# Calculated birefringence and maximum zone-centre phonon frequency without LO shift for crystals of space group P-3m1 that contain chlorine

Below are the birefringence and maximum zone-centre phonon frequency without LO shift for 7 crystals of space group P-3m1 that contain chlorine. All values come from PBEsol calculations that I ran in Quantum ESPRESSO.

```
crystal    birefringence, extraordinary less ordinary index  max. phonon at Γ, no LO shift (cm⁻¹)
Li6NCl3                                              -0.024                                669.09
Cs3As2Cl9                                            -0.035                                320.90
Na3BrCl2                                             -0.006                                227.51
K2NaCl3                                               0.003                                204.90
K3BrCl2                                              -0.003                                180.23
Rb3BrCl2                                             -0.001                                146.84
Cs3BrCl2                                              0.000                                134.13
```

Sorting the table by maximum zone-centre phonon frequency without LO shift puts most crystals in roughly the reverse order by birefringence, so a higher maximum zone-centre phonon frequency without LO shift usually means a lower birefringence. One exception is K2NaCl3: its maximum zone-centre phonon frequency without LO shift is higher than that of Rb3BrCl2 (204.90 cm⁻¹ against 146.84 cm⁻¹), yet its birefringence is higher (0.003 against -0.001).